Data: mean nearest-neighbour distance, transverse speed of sound and Young's modulus of crystals of space group Cmmm

The following 6 crystals of space group Cmmm are listed with their mean nearest-neighbour distance, transverse speed of sound and Young's modulus, as calculated in the unnamed code with r2SCAN.

| crystal | mean nearest-neighbour distance (Å) | transverse speed of sound (km/s) | Young's modulus (GPa) |
|---|---|---|---|
| In3Pb | 3.2908 | 0.777 | 14.42 |
| SnPb3Te4 | 3.2306 | 1.896 | 67.31 |
| ZrNb | 2.9565 | 1.854 | 73.09 |
| NbMo | 2.7680 | 2.734 | 191.15 |
| Co2IrSn3 | 2.6273 | 2.794 | 206.81 |
| Ta3NbC4 | 2.2246 | 4.194 | 547.94 |

Of the crystals listed, In3Pb has the largest mean nearest-neighbour distance and Ta3NbC4 the smallest. Young's modulus and mean nearest-neighbour distance give opposite orders of the crystals throughout.